## Crystals of three elements: product of resistivity and mean free path, elastic constant C12 and elastic constant C13

Here 15 crystals of three elements appear with their product of resistivity and mean free path, elastic constant C12 and elastic constant C13, each computed with r2SCAN using the unnamed code.

```
crystal	structure	resistivity × mean free path (×10⁻¹⁶ Ω m²)	C12 (GPa)	C13 (GPa)
TaNbN	P3m1	10.085	130.2	219.8
TaVW2	P4/mmm	6.024	229.2	194.0
Ta2MoN3	P-6	12.791	251.5	188.3
NbCu2Ir	P4/mmm	7.339	232.1	173.4
TaSiC2	P-4m2	10.825	93.9	144.6
HfNbB2	R-3m	9.644	116.2	144.1
VMoC	I-4m2	11.349	123.0	139.6
Nb2RuMo	P4/mmm	15.226	153.3	138.2
TiNbSi	P3m1	11.703	78.2	106.8
NbWSi4	P4/mmm	22.516	137.0	102.7
HfNbC2	P-6m2	12.694	129.1	101.3
TiAl2Cu	P-6m2	15.535	71.1	74.2
TiNbB	P3m1	13.896	72.3	68.5
Al3CuAg	P3m1	14.130	85.0	53.4
LaSi2Ge2	P-3m1	12.149	72.2	48.5
```

The product of resistivity and mean free path ranges from 6.024 ×10⁻¹⁶ Ω m² for TaVW2 to 22.516 ×10⁻¹⁶ Ω m² for NbWSi4. The elastic constant C13 and the product of resistivity and mean free path largely move in opposite directions. Nb2RuMo breaks the pattern relative to LaSi2Ge2. Its elastic constant C13 is higher (138.2 GPa against 48.5 GPa), and still its product of resistivity and mean free path is larger (15.226 ×10⁻¹⁶ Ω m² against 12.149 ×10⁻¹⁶ Ω m²). The tendency fails again for Ta2MoN3 against VMoC. With 188.3 GPa, Ta2MoN3 has a higher elastic constant C13 than VMoC with 139.6 GPa, while its product of resistivity and mean free path, 12.791 ×10⁻¹⁶ Ω m², is larger than the 11.349 ×10⁻¹⁶ Ω m² of VMoC. NbWSi4 and HfNbC2 match closely in elastic constant C13, 102.7 GPa against 101.3 GPa, but not in product of resistivity and mean free path, 22.516 ×10⁻¹⁶ Ω m² against 12.694 ×10⁻¹⁶ Ω m².